This table contains 8 sheets that contain sulfur together with their effective hole mass and mean nearest-neighbour distance. None of the values were taken from elsewhere, since I calculated all of them with LDA in VASP 6.6.1.

| crystal | hole mass (mₑ) | mean nearest-neighbour distance (Å) |
|---|---|---|
| MnSnP2SeS5 | 0.8 | 2.179 |
| Ga2SeS | 2.8 | 2.372 |
| PtSnS4 | 0.4 | 2.401 |
| W2SeS3 | 0.4 | 2.408 |
| MoSeS | 0.7 | 2.425 |
| SnS2 | 0.4 | 2.555 |
| Zr3TeSeS4 | 0.2 | 2.581 |
| Cd2SeS | 0.2 | 2.647 |

As far as I can see, the mean nearest-neighbour distance tends to be smaller where the effective hole mass is larger, with some exceptions. For MoSeS and PtSnS4, the relation is reversed. The effective hole mass of MoSeS is larger (0.7 mₑ against 0.4 mₑ), but its mean nearest-neighbour distance is larger (2.425 Å against 2.401 Å).